The table below lists the mean nearest-neighbour distance, formation energy and density I have calculated so far for 10 crystals that contain aluminium, using PBE in VASP. The mean atomic mass in the table is not a calculated result. It follows directly from the formula of each crystal.

```
crystal             mean nearest-neighbour distance (Å)  formation energy (eV/atom)  density (g/cm³)  mean atomic mass (u)
Al2Ga3As3P2 (Imm2)                               2.4159                      -0.432            4.061                    55
Al3In3Sb4AsP (Cm)                                2.6353                      -0.145            4.658                    85
TiAlRu (I4mm)                                    2.6251                      -0.587            6.543                    59
Al5Co (P4/mmm)                                   2.6390                      -0.196            3.616                    32
Al2B2SbN3 (Amm2)                                 1.6710                      -0.199            3.392                    30
Al8NiCuIr2 (C222)                                2.5449                      -0.493            6.544                    60
Al6Co2Ni3Cu (Cm)                                 2.4745                      -0.556            5.921                    43
Sc6AlN7 (R-3m)                                   2.2237                      -1.782            4.220                    28
Al3NiRu2 (Pmmm)                                  2.5406                      -0.710            7.226                    57
Na2Al2SiSn (P4mm)                                2.8354                      -0.099            2.928                    41
```

Of the crystals in the table, Al3NiRu2 has the highest density (7.226 g/cm³) and Na2Al2SiSn the lowest density (2.928 g/cm³). I see a general tendency for a higher density to go with a lower formation energy. I note an exception in Al8NiCuIr2 compared with Sc6AlN7: its density is higher (6.544 g/cm³ versus 4.220 g/cm³), while its formation energy is higher (-0.493 eV/atom versus -1.782 eV/atom). The mean density differs between the two groups, at 6.564 g/cm³ for the 3 crystals that contain nickel and 4.203 g/cm³ for all others.